The following table gives calculated values of band gap and volume per atom for 11 crystals that contain fluorine. The calculations were carried out in VASP at the PBE level.

\begin{tabular}{lrrr}
\hline
crystal & structure & band gap (eV) & volume per atom (Å³) \\
\hline
ZnCdF4 & Cmmm & 2.9 & 14.115 \\
BaMgF4 & Pmn2\_1 & 5.8 & 15.524 \\
KCuF2 & P4/mmm & 0.0 & 15.882 \\
Cs2CuPdF6 & Fm-3m & 0.0 & 16.217 \\
CaClF & P4/nmm & 5.7 & 17.700 \\
Cs2AuPtF6 & Fm-3m & 0.0 & 19.528 \\
Ba2Ir2N3F3 & Fmm2 & 0.0 & 19.852 \\
BaTiF6 & R-3 & 4.8 & 21.355 \\
Cs3TiF7 & P4/mbm & 3.1 & 21.627 \\
K2ReCl2F4 & P4/mmm & 0.0 & 22.366 \\
TlF & zinc blende & 3.2 & 29.035 \\
\hline
\end{tabular}

Sorting the crystals by volume per atom does not bring their band gap into any recognizable order.

The band gaps obtained here with PBE are likely smaller than measured ones, as is usual for this method. PBE usually gives volumes slightly larger than measured, and so densities slightly too low.